**Results for crystals that contain germanium: volume per atom, effective electron mass and band gap**

The table lists 6 crystals that contain germanium with their volume per atom, effective electron mass and band gap. All values were calculated with PBE in VASP.

| crystal | structure | volume per atom (Å³) | electron mass (mₑ) | band gap (eV) |
|---|---|---|---|---|
| ZrGeO4 | P-4m2 | 11.03 | 0.3 | 0.9 |
| HfGeSn2O8 | P2/m | 11.91 | 0.2 | 1.2 |
| Hf3GeO8 | Pmm2 | 11.16 | 0.5 | 2.0 |
| Hf2SiGeO8 | Cmm2 | 10.74 | 0.5 | 2.6 |
| Na4SiGeO6 | Cm | 13.86 | 0.5 | 3.3 |
| ScTaGe2O8 | I-4 | 10.31 | 1.1 | 3.4 |

Of all crystals in the table, ScTaGe2O8 has the largest band gap and ZrGeO4 the smallest. The effective electron mass and the band gap tend to rise together. A larger effective electron mass usually comes with a larger band gap. ZrGeO4 and HfGeSn2O8 go against this. ZrGeO4 has a larger effective electron mass (0.3 mₑ against 0.2 mₑ), yet its band gap is smaller (0.9 eV against 1.2 eV).